Calculated density, band gap, minimum optical phonon frequency and volume per atom for crystals that contain oxygen

The table gives density, band gap, minimum optical phonon frequency and volume per atom of 7 crystals that contain oxygen. These are calculated values, obtained with PBE+D3(BJ) in VASP 6.6.1.

```
crystal           density (g/cm³)  band gap (eV)  min. optical phonon at Γ (cm⁻¹)  volume per atom (Å³)
AlBiO3 (R-3)                 6.81          2.861                            107.7                  13.9
LaBiS2O (P4/nmm)             6.33          0.881                             14.6                  22.5
LaAlO3 (P3m1)                5.37          2.301                            109.8                  13.2
In2BrClO2 (Pmm2)             5.02          2.093                             51.9                  20.8
YScO3 (P3m1)                 4.91          3.649                            155.4                  12.3
MgSnO2 (I4mm)                4.27          1.882                            205.9                  17.0
MgO (P4/nmm)                 2.26          1.802                           −175.1                  14.8
```

YScO3 has the largest band gap in the table, at 3.649 eV. LaBiS2O has the smallest, at 0.881 eV. Sorting by volume per atom roughly reverses the order by band gap. A larger volume per atom mostly means a smaller band gap. The trend fails for In2BrClO2 and MgO. Of the two, In2BrClO2 has the larger volume per atom, at 20.8 Å³ against 14.8 Å³. Yet its band gap of 2.093 eV is larger than the 1.802 eV of MgO. Some frequencies in the table may be negative. These stand for imaginary modes, and the structure is then not stable in this form.